## Bulk modulus, volume per atom and elastic constant C33 of crystals of space group P312

The table below lists bulk modulus, volume per atom and elastic constant C33 for 10 crystals of space group P312, all calculated with MACE-MPA-0 in MACE.

| crystal | bulk modulus (GPa) | volume per atom (Å³) | C33 (GPa) |
|---|---|---|---|
| Co2Cu3AuSn6 | 81.86 | 19.23 | 147.64 |
| BaBiAsO6 | 80.69 | 16.22 | 93.77 |
| InAg5BiO6 | 78.63 | 15.44 | 162.00 |
| Al7Ir3WMo | 173.10 | 14.68 | 274.85 |
| InAg5SbO6 | 110.91 | 14.67 | 203.41 |
| CaZrMoO6 | 86.19 | 14.10 | 82.91 |
| Al7Ni3WMo | 134.74 | 14.02 | 281.64 |
| LaTiSO6 | 150.09 | 12.21 | 262.26 |
| YTiSO6 | 143.22 | 11.26 | 210.80 |
| ScTiSO6 | 164.43 | 10.26 | 253.94 |

In general, a higher bulk modulus goes with a smaller volume per atom in this table. An exception shows up with Al7Ir3WMo, whose bulk modulus of 173.10 GPa is higher than that of Al7Ni3WMo (134.74 GPa). Its volume per atom, 14.68 Å³, is nonetheless larger than the 14.02 Å³ of Al7Ni3WMo.